The table gives calculated values for 11 crystals that contain nitrogen. It shows the elastic constant C44, elastic constant C13 and mean nearest-neighbour distance. We used PBEsol in the unnamed code for all of them.

```
crystal     structure  C44 (GPa)  C13 (GPa)  mean nearest-neighbour distance (Å)
Al2InN3         P-3m1        138         85                                2.096
Ge3N4            P31c         84        103                                1.836
HfTiCN           P4mm        177        106                                2.179
Y2AlN3         P6_3mc         53        113                                2.064
Ti4CN3         P4/mmm        185        124                                2.103
Ti3VCN3          P4mm        175        135                                2.061
Ga2InN3         I-4m2        114        136                                1.991
YTaN2        P6_3/mmc        183        151                                2.252
Zn2GaPN4          I-4        147        156                                1.787
Nb3Mo3C2N4      P-3m1        237        217                                2.191
TiMoN2            R3m         18        251                                1.944
```

The elastic constant C44 is highest for Nb3Mo3C2N4, at 237 GPa. It is lowest for TiMoN2, at 18 GPa. Crystals with a larger mean nearest-neighbour distance mostly have a higher elastic constant C44 as well. This is a trend, not a strict rule. Y2AlN3 and Zn2GaPN4 go against this trend. The mean nearest-neighbour distance of Y2AlN3 is larger (2.064 Å against 1.787 Å). But its elastic constant C44 is lower (53 GPa against 147 GPa).